Here we compare 9 crystals that contain lead in terms of their mean nearest-neighbour distance, density and band gap. The values were computed with r2SCAN, using VASP. The mean atomic mass is not a result of the calculations. It follows directly from the chemical formula.

```
crystal    structure  mean atomic mass (u)  mean nearest-neighbour distance (Å)  density (g/cm³)  band gap (eV)
Mg3PbB         Pm-3m                 58.18                                2.514            4.823            0.0
LiPb            Amm2                107.07                                3.071            7.535            0.0
Ag2Pb         P6/mmm                140.98                                2.921           10.755            0.0
Sr2SnPbO6      Fm-3m                 59.71                                2.220            6.938            0.5
SnPb2S3       P2_1/m                104.88                                2.793            6.672            0.7
Pb4TeSe3        R-3m                149.16                                3.115            8.052            0.8
KScPb2S6        Amm2                 69.08                                2.447            3.671            0.9
Ti2Pb3O7      I4/mmm                 69.11                                2.131            8.605            1.8
SiGePbO6          P2                 44.88                                1.702            4.246            2.1
```

In this set, no crystal exceeds Pb4TeSe3 in mean nearest-neighbour distance (3.115 Å), and none falls below SiGePbO6 (1.702 Å). On the whole, the mean atomic mass is higher in crystals whose mean nearest-neighbour distance is larger, although not in every case. The tendency breaks down for Mg3PbB and Ti2Pb3O7: Mg3PbB has the larger mean nearest-neighbour distance of the two (2.514 Å against 2.131 Å), yet its mean atomic mass (58.18 u) is lower than that of Ti2Pb3O7 (69.11 u).